### Point defects in crystals that contain yttrium: calculated maximum atomic spin moment and maximum gap near the Fermi level

Calculated values of the maximum atomic spin moment and maximum gap near the Fermi level are reported here for 7 point defects in crystals that contain yttrium. All calculations were carried out in the unnamed plane-wave code at the LDA level.

```
crystal,crystal structure,defect,max. spin moment of an atom (μB),max. gap near the Fermi level (eV)
Y2O3,R-3c,"Li interstitial, cell of 31 atoms",0.07,3.9
LaYO3,P-3m1,"P-doped, cell of 30 atoms",0.35,2.4
LaYAl2O6,R32,"Pb-doped, cell of 40 atoms",0.14,2.2
YTaO4,C2/c,"Mg-doped, cell of 24 atoms",0.11,4.0
La3YO6,Cm,"La vacancy (site 2 of 3), cell of 29 atoms",0.28,3.8
YScAl2O6,R3,"Hg-doped, cell of 40 atoms",0.14,3.5
YInCdO4,R3m,"In vacancy, cell of 27 atoms",0.43,1.4
```

For Mg-doped YTaO4 a maximum gap near the Fermi level of 4.0 eV was obtained, the largest in the set, and for the In vacancy in YInCdO4 one of 1.4 eV, the smallest. Crystals with a larger maximum atomic spin moment tend to have a smaller maximum gap near the Fermi level. One exception is given by the La vacancy in La3YO6, whose maximum atomic spin moment (0.28 μB) is larger than that of Pb-doped LaYAl2O6 (0.14 μB) while its maximum gap near the Fermi level (3.8 eV) is larger than that of Pb-doped LaYAl2O6 (2.2 eV).